Crystals of space group P3m1 that contain nitrogen, calculated minimum direct gaps

We ran PBE calculations in SIESTA for 15 crystals of space group P3m1 that contain nitrogen. The table shows the resulting minimum direct gaps. Structure relaxation was done separately, with PBEsol. Note on the mass column: these values come from the formulas, not from the calculations.

| crystal | mean atomic mass (u) | minimum direct gap (eV) |
|---|---|---|
| AlB3N4 | 14.4 | 4.9 |
| AlB2N3 | 15.1 | 4.2 |
| ScAl2GaN4 | 28.1 | 3.1 |
| AlGaB2N4 | 21.8 | 3.1 |
| Ga3AlN4 | 36.5 | 2.5 |
| AlGa5N6 | 38.3 | 2.3 |
| YAlInN3 | 45.5 | 2.0 |
| ScInN2 | 46.9 | 1.6 |
| YScAlN3 | 33.8 | 1.5 |
| YSc2Ga3N6 | 39.3 | 1.3 |
| YAl3Ga2N6 | 32.8 | 1.2 |
| Al2GaInN4 | 36.8 | 1.1 |
| YGa2In3N6 | 54.7 | 0.9 |
| AlIn3N4 | 53.4 | 0.4 |
| AlIn4BN6 | 48.4 | 0.3 |

On the whole, the minimum direct gap is smaller in crystals whose mean atomic mass is higher. AlGa5N6 and YAl3Ga2N6 go against this tendency. AlGa5N6 has the higher mean atomic mass (38.3 u against 32.8 u), but its minimum direct gap is larger (2.3 eV against 1.2 eV).